Computed values of lattice parameter c, volume per atom and density for crystals of the NiAs type

The table below contains 16 crystals of the NiAs type, together with their lattice parameter c, volume per atom and density as calculated in SIESTA with vdW-DF-C09. The mean atomic mass follows from the chemical formula alone and is not a result of the calculations.

```
crystal  c (Å)  volume per atom (Å³)  mean atomic mass (u)  density (g/cm³)
BN        4.03                  5.43                    12            3.792
SiC       4.79                  8.58                    20            3.881
MgO       5.15                  9.68                    20            3.456
MgS       6.18                 17.79                    28            2.630
TiN       5.10                  9.41                    31            5.457
TiSi      8.32                 14.79                    38            4.264
MgSe      6.44                 20.72                    52            4.138
ZrN       5.48                 11.92                    53            7.332
MoN       5.48                 10.01                    55            9.123
TiSe      6.79                 17.09                    63            6.161
NiAs      5.00                 14.22                    67            7.799
CoSe      5.22                 14.62                    69            7.832
TiSn      6.75                 21.89                    83            6.319
CaTe      7.55                 31.42                    84            4.431
MnTe      5.69                 21.59                    91            7.018
PdTe      5.66                 21.57                   117            9.010
```

The table shows a tendency for the lattice parameter c to be larger in crystals whose volume per atom is larger. One exception concerns MnTe and TiSi. The volume per atom is larger for MnTe (21.59 Å³) than for TiSi (14.79 Å³), while the lattice parameter c of MnTe, at 5.69 Å, is smaller than that of TiSi, at 8.32 Å. Although the volume per atom of TiSi (14.79 Å³) is close to that of CoSe (14.62 Å³), their lattice parameter c differs clearly: 8.32 Å against 5.22 Å. The volume per atom is largest for CaTe, at 31.42 Å³, and smallest for BN, at 5.43 Å³.